Calculated values of distance to the site's neighbours and change in volume per atom for 11 point defects in crystals that contain zinc are given below. All runs used MACE-MPA-0 in MACE 0.3.16.

| crystal | crystal structure | defect | mean distance to neighbours (Å) | change in volume (%) |
|---|---|---|---|---|
| CdZnS2 | P-4m2 | In-doped, −1.5% biaxial strain in the (001) plane, cell of 32 atoms | 2.509 | −0.4 |
| Zn2TeSe | P-4m2 | As-doped, cell of 32 atoms | 2.426 | −1.3 |
| Zn3Cd8HgSe10S2 | P1 | As-doped, cell of 24 atoms | 2.524 | 0.1 |
| Mg5ZnO6 | P2/m | Cu-doped, cell of 48 atoms | 2.197 | −0.1 |
| ZnTe | zinc blende | 25% As | 2.518 | −3.8 |
| MgZnCdS3 | P3m1 | Hg-doped, cell of 36 atoms | 2.563 | 0.2 |
| ZnNiSb | half-Heusler | Ag-doped, cell of 24 atoms | 2.753 | 3.1 |
| ZnCdO2 | R3m | P-doped, cell of 28 atoms | 2.384 | 2.8 |
| Zn3Cd3TeSe5 | P3m1 | Ga-doped, cell of 48 atoms | 2.559 | 0.2 |
| Zn2SiSnO6 | P2_1/c | Al-doped, cell of 40 atoms | 1.912 | 1.1 |
| Sr2ZnSb2 | Ibam | Ge-doped, cell of 30 atoms | 2.614 | −1.0 |

In this table, knowing the change in volume per atom of a crystal said little about its distance to the site's neighbours. The largest distance to the site's neighbours in the table was found for Ag-doped ZnNiSb, at 2.753 Å. The smallest distance to the site's neighbours was that of Al-doped Zn2SiSnO6, at 1.912 Å.